Computed shear modulus, lattice parameter a and elastic constant C11 of crystals of the WC type

This table covers 7 crystals of the WC type. The columns give shear modulus, lattice parameter a and elastic constant C11, calculated with EAM using LAMMPS.

```
crystal  shear modulus (GPa)  a (Å)  C11 (GPa)
CuAg                      33  2.790     160.76
NiAg                      36  2.752     177.20
CoAg                      46  2.727     225.95
CoPt                      60  2.665     336.43
FePd                      47  2.663     250.25
NiPd                      46  2.661     228.45
CoCu                      61  2.520     236.19
```

For the shear modulus, CuAg marks the low end of the table and CoCu the high end. Where the shear modulus is higher, the elastic constant C11 is usually higher too. CoCu and CoPt go against the tendency. The shear modulus is higher for CoCu, at 61 GPa against 60 GPa. Its elastic constant C11 is still lower, at 236.19 GPa against 336.43 GPa.